Calculations with MACE-MPA-0 in MACE 0.3.16 give the mean nearest-neighbour distance and surface energy of the 15 films with (100) faces that contain boron listed here.

```
crystal,crystal structure,film,mean nearest-neighbour distance (Å),surface energy (J/m²)
Al2BSbAs2(100),Imm2,5.8 Å,2.2241,0.54
CoNiB2(100),C2/m,3.6 Å,1.9416,2.08
Ni2B(100),I4/mcm,9.9 Å,2.0477,3.37
Cr3B4(100),Immm,7.3 Å,1.8970,3.42
Zn2AgBO4(100),I-42m,4.7 Å,1.7055,1.11
Mo3B2(100),P4/mbm,6.0 Å,2.0822,3.01
RuB2(100),Pmmn,4.3 Å,1.8532,2.41
Nb3B2(100),P4/mbm,9.3 Å,2.1604,2.65
FeNiB2(100),Pmn2_1,9.2 Å,1.9255,2.49
GaBP2(100),P-4m2,12.3 Å,2.1053,0.70
WMoB2(100),I-4m2,4.7 Å,2.0460,3.29
FeCoB2(100),Pmn2_1,9.0 Å,1.9421,2.74
FeB2(100),Pnma,9.6 Å,1.8057,1.85
Cr2AlB2(100),Cmmm,7.3 Å,2.0034,2.98
BSbO4(100),I-4,9.6 Å,1.5258,1.05
```

The surface energy ranges from 0.54 J/m² for Al2BSbAs2(100) to 3.42 J/m² for Cr3B4(100). There is no obvious connection here between the surface energy and the mean nearest-neighbour distance.